## Calculated minimum direct gaps for crystals of space group C2/m that contain nitrogen

Using RPBE in SIESTA, we computed the minimum direct gaps of 6 crystals of space group C2/m that contain nitrogen. The table summarizes these results. We used structures relaxed previously with PBEsol. The calculations do not produce the mean atomic mass. We obtain it from the formula of each crystal.

| crystal | minimum direct gap (eV) | mean atomic mass (u) |
|---|---|---|
| TaNO | 2.489 | 70.3 |
| Y6AlInN8 | 0.916 | 49.2 |
| ScInN2 | 2.236 | 46.9 |
| Y6AlGaN8 | 0.843 | 46.4 |
| Y6ScAlN8 | 0.542 | 44.8 |
| Sc2InN3 | 0.865 | 41.1 |

In most cases, the crystals with a larger minimum direct gap also have a higher mean atomic mass. Compare ScInN2 with Y6AlInN8. The minimum direct gap is larger for ScInN2 (2.236 eV against 0.916 eV). The mean atomic mass is lower for ScInN2 (46.9 u against 49.2 u). The mean minimum direct gap is 0.767 eV over the 3 crystals that contain yttrium. It is 1.863 eV over the remaining crystals.